### Point defects in crystals that contain gallium: maximum atomic spin moment and maximum gap near the Fermi level

For 6 point defects in crystals that contain gallium, the maximum atomic spin moment and maximum gap near the Fermi level were calculated with PBE+D4, using CP2K, and are given below. All crystals were taken in structures that had already been relaxed with PBE.

\begin{tabular}{lrrrr}
\hline
crystal & crystal structure & defect & max. spin moment of an atom (μB) & max. gap near the Fermi level (eV) \\
\hline
Al2GaInN4 & P222\_1 & Al vacancy (site 2 of 2), cell of 31 atoms & 0.758 & 0.353 \\
AlGaS3 & C2/m & S-on-Al antisite, cell of 30 atoms & 0.350 & 0.599 \\
Al6GaBN8 & P-42m & Al vacancy (site 3 of 3), cell of 31 atoms & 0.532 & 1.114 \\
AlGa5N6 & Cm & Ga vacancy (site 4 of 5), cell of 35 atoms & 0.696 & 1.210 \\
Al2GaInO6 & R3 & Al vacancy (site 2 of 2), cell of 39 atoms & 0.374 & 2.606 \\
Al3GaO6 & R3 & Ga vacancy, cell of 39 atoms & 0.552 & 4.144 \\
\hline
\end{tabular}

Of the crystals in the table, the Ga vacancy in Al3GaO6 had the largest maximum gap near the Fermi level, at 4.144 eV, and the Al vacancy in Al2GaInN4 the smallest, at 0.353 eV. Sorting the crystals by maximum gap near the Fermi level did not bring the maximum atomic spin moments into any clear order. Splitting the table into the 3 crystals that contain nitrogen and the rest gave mean maximum gaps near the Fermi level of 0.892 eV and 2.450 eV.